**Crystals of space group Fm-3m: volume per atom and density**

Below you'll find volume per atom and density for 6 crystals of space group Fm-3m. These are calculated values (PBE, run in the unnamed code). Mean atomic mass is just worked out from the formula, so it isn't a computed result like the other columns.

```
crystal     volume per atom (Å³)  density (g/cm³)  mean atomic mass (u)
BaBe3                       18.7              3.7                  41.1
Ge3P4                       25.8              3.1                  48.8
WF3                          9.9             10.1                  60.2
CsOsC3N3                    17.8              4.7                  50.1
TiGeSn2Se6                  25.5              5.4                  83.2
Ti3Br                       17.4              5.3                  55.9
```

- As a rule, a higher density goes along with a smaller volume per atom in this table, though it doesn't hold for every pair.
- TiGeSn2Se6 and CsOsC3N3 go against it. The density of TiGeSn2Se6 is higher than that of CsOsC3N3 (5.4 g/cm³ and 4.7 g/cm³), but the volume per atom of TiGeSn2Se6 is larger: 25.5 Å³ compared with 17.8 Å³.
- Even though its atoms take up more room, TiGeSn2Se6 comes out denser than CsOsC3N3. The reason is the mean atomic mass, 83.2 u for TiGeSn2Se6 versus 50.1 u for CsOsC3N3. Since density is that mass divided by the volume per atom, the heavier atoms more than make up for the extra volume.
- At the top end for volume per atom is Ge3P4 with 25.8 Å³. At the bottom is WF3 with 9.9 Å³.
- TiGeSn2Se6 and Ti3Br have nearly the same density (5.4 g/cm³ and 5.3 g/cm³), but clearly different values of volume per atom: 25.5 Å³ and 17.4 Å³.